### Calculated surface energy and mean nearest-neighbour distance for films that contain antimony

The table below lists the surface energy and mean nearest-neighbour distance of 7 films that contain antimony, all calculated with PET-MAD-S 1.6+D3(BJ) in UPET.

| crystal | crystal structure | film | surface energy (J/m²) | mean nearest-neighbour distance (Å) |
|---|---|---|---|---|
| BiSb(11-20) | R3m | 11.0 Å | 0.72 | 2.90 |
| Al2InSb3(11-20) | P3m1 | 6.7 Å | 0.70 | 2.67 |
| AlGa2SbP2(11-20) | P3m1 | 6.1 Å | 0.83 | 2.39 |
| AlInSbAs(11-20) | P3m1 | 13.0 Å | 0.66 | 2.53 |
| SrCaSbI(110) | P4/mmm | 9.9 Å | 0.38 | 3.16 |
| Al3GaSb4(11-20) | R3m | 4.4 Å | 0.65 | 2.61 |
| Na6BiSb(11-20) | P-6m2 | 5.4 Å | 0.42 | 3.05 |

- Crystals with a higher surface energy mostly have a smaller mean nearest-neighbour distance, although this is a tendency rather than a strict rule.
- The tendency does not hold for BiSb(11-20) and AlInSbAs(11-20). The surface energy of BiSb(11-20) is higher, 0.72 J/m² against 0.66 J/m², but its mean nearest-neighbour distance, 2.90 Å, is larger than that of AlInSbAs(11-20), 2.53 Å.
- The 4 crystals that contain aluminium have a mean surface energy of 0.71 J/m², the others one of 0.51 J/m².
- The surface energy ranges from 0.38 J/m² for SrCaSbI(110) to 0.83 J/m² for AlGa2SbP2(11-20).